## Mean nearest-neighbour distances for crystals of space group Cmce: calculated values

The table below gives the mean nearest-neighbour distances of 12 crystals of space group Cmce, as calculated with PBE in VASP 6.6.1. The mean atomic mass is not a result of the calculations but follows directly from the formula.

```
crystal   mean atomic mass (u)  mean nearest-neighbour distance (Å)
La2CuO4                  57.91                                 2.16
Ga                       69.72                                 2.53
LaBi2                   185.62                                 3.21
YBi2                    168.96                                 3.16
LaTeO                    94.17                                 2.58
La2ZnO4                  58.17                                 2.18
V2Zn3O8                  32.77                                 1.81
Bi                      208.98                                 3.33
Sr3AlAs3                 73.52                                 2.79
La2Co3                   90.92                                 2.62
Sn                      118.71                                 3.25
La2PdO4                  64.03                                 2.24
```

The mean nearest-neighbour distance and the mean atomic mass broadly rise together: the crystals with a larger mean nearest-neighbour distance mostly have a higher mean atomic mass. This does not hold for Sr3AlAs3 and LaTeO. The mean nearest-neighbour distance of Sr3AlAs3 is larger (2.79 Å against 2.58 Å), but its mean atomic mass is lower, at 73.52 u against 94.17 u.